Outward shift of the neighbours and maximum shift of a host atom, computed for point defects in crystals that contain magnesium

Below you'll find the outward shift of the neighbours and maximum shift of a host atom of 10 point defects in crystals that contain magnesium. Everything was calculated in MACE at the MACE-MPA-0 level.

```
crystal,crystal structure,defect,mean outward shift of neighbours (Å),max. shift of a host atom (Å)
Mg2SiSnN4,I-4,"Mg vacancy (site 2 of 2), cell of 31 atoms",0.1,0.1
LiMgN,Pnma,"Mg-on-Li antisite, cell of 24 atoms",0.0,0.1
MgCdSn2O6,R3,"Mg-on-Sn antisite (site 1 of 2), cell of 40 atoms",0.0,0.1
LiMgPtSn,F-43m,"Mg-on-Sn antisite, cell of 32 atoms",0.0,0.0
Li3Mg3Hg2,P-6m2,"Li-on-Mg antisite, cell of 24 atoms",0.0,0.1
Mg14ZnAl,Amm2,"Mg vacancy (site 5 of 7), cell of 31 atoms",0.0,0.3
Mg3Sb2,P-3m1,"Sb vacancy, cell of 44 atoms",-0.1,0.4
Mg2Zn3O5,Imm2,"O vacancy (site 1 of 3), cell of 29 atoms",-0.1,0.3
MgCd2Hg3S6,Cm,"Hg vacancy (site 1 of 2), cell of 35 atoms",-0.2,0.2
Mg3Al2N4,C2/c,"Mg vacancy (6-fold site), cell of 35 atoms",-0.3,2.2
```

Maximum shift of a host atom and outward shift of the neighbours mostly pull in opposite directions in this table. One exception is the Mg vacancy in Mg2SiSnN4 against the Mg-on-Sn antisite in LiMgPtSn: the Mg vacancy in Mg2SiSnN4 has the larger maximum shift of a host atom (0.1 Å versus 0.0 Å), but its outward shift of the neighbours is larger, 0.1 Å versus 0.0 Å. Of all the crystals listed, the Mg vacancy in Mg3Al2N4 comes out with the largest maximum shift of a host atom, 2.2 Å, while the Mg-on-Sn antisite in LiMgPtSn has the smallest, 0.0 Å.